The table lists the work function and density of states near the Fermi level of 10 films with (100) faces that contain nitrogen, calculated with PBE in SIESTA 5.4.2. All structures used here were relaxed beforehand with PBEsol.

```
crystal          crystal structure                     film  work function (eV)  DOS within 0.2 eV of the Fermi level (states/eV per atom)
Sc2AlIn3N6(100)                  –  10 Å, Al at the surface               5.008                                                       0.21
TaNbN2(100)                   Imm2                    5.9 Å               3.742                                                       0.54
NbVN2(100)                    Imm2                    7.1 Å               3.683                                                       0.69
ZrTaN(100)                  P4/nmm                    4.6 Å               3.548                                                       0.87
TaNb3N4(100)                  Imm2                    5.9 Å               3.494                                                       0.67
WMo3N2(100)                   Imm2                    4.2 Å               3.481                                                       0.91
Nb4CN2(100)                  I-4m2                    6.6 Å               3.021                                                       0.52
Ti4CN(100)                   I-4m2                    8.3 Å               2.967                                                       0.55
Zr2N(100)                   rutile                   10.7 Å               2.525                                                       0.89
ZrHfTi2N4(100)              I4/mmm                    6.6 Å               2.299                                                       0.42
```

Ordering the crystals by density of states near the Fermi level does not produce a recognizable trend in the work function. Of the crystals in the table, Sc2AlIn3N6(100) has the largest work function (5.008 eV) and ZrHfTi2N4(100) the smallest work function (2.299 eV).